Calculations with PBE+U, carried out in SIESTA, gave the effective electron masses of 10 crystals that contain oxygen shown in the table. All crystal structures had been relaxed with r2SCAN before these calculations. The mean atomic mass in the table was obtained from the chemical formula and was not a result of the calculations.

```
crystal     structure  mean atomic mass (u)  electron mass (mₑ)
KScTi2O6         Pmm2                  27.6                1.54
SrTiAl2O6      P4/mmm                  28.5                0.97
KScHf2O6         Pmm2                  53.7                0.97
KScZr2O6         Pmm2                  36.2                0.89
Ba3Ti2SnO9       Amm2                  51.4                0.89
ZrHf2GeO8        Pmm2                  54.1                0.78
Ba2ZrTiO6      P4/mmm                  51.0                0.73
Ba2SrTi3O9       Cmmm                  43.3                0.66
SrZrAl2O6      P4/mmm                  32.9                0.60
SrHfAl2O6      P4/mmm                  41.6                0.56
```

The data gave no indication that the effective electron mass and the mean atomic mass were related. Replacing one element by the next one down its group lowered the effective electron mass at every step: SrTiAl2O6 0.97 mₑ, SrZrAl2O6 0.60 mₑ, SrHfAl2O6 0.56 mₑ. For the 3 crystals that contain potassium, the effective electron mass averaged 1.13 mₑ. The other crystals averaged 0.74 mₑ. The effective electron mass ranged from 0.56 mₑ for SrHfAl2O6 to 1.54 mₑ for KScTi2O6.